A look at band gaps in crystals that contain arsenic

For 16 crystals that contain arsenic, the band gaps shown below come from calculations with HSE06, run in PySCF. Structural relaxation was done beforehand, with r2SCAN. Mean atomic mass comes straight from the formula rather than from the calculations.

```
crystal        structure  band gap (eV)  mean atomic mass (u)
Ga3AlAs4            Amm2           1.43                 66.98
Al4SbAs2P            I-4           1.73                 51.31
Cd2Sn2As3P            C2           0.32                 89.75
AlInSbAs            Pmm2           0.73                 84.62
InAs         zinc blende           0.16                 94.87
Al2AsP             P-4m2           2.07                 39.96
B2SbAs               R3m           1.35                 54.58
AlGa3Sb2As2         Amm2           0.62                 78.69
Al2InSbAs2          Imm2           1.08                 73.40
La2AsN            P4/mmm           0.00                 91.69
Ga3AsPN             Imm2           0.52                 54.85
In2AsP              P3m1           0.61                 83.88
Ga2In2AsP3            Pm           0.91                 67.12
CdSnAsP       I2_12_12_1           0.58                 84.25
La4AsN3            Pm-3m           0.16                 84.07
Al2AsP            Pmn2_1           2.14                 39.96
```

As a rule, the mean atomic mass falls as the band gap rises in this table. Not every pair fits. With a band gap of 0.73 eV, AlInSbAs is ahead of Ga3AsPN at 0.52 eV, but its mean atomic mass of 84.62 u is higher than the 54.85 u of Ga3AsPN. Al2AsP (Pmn2_1) tops the list for band gap with 2.14 eV, while La2AsN comes last with 0.00 eV.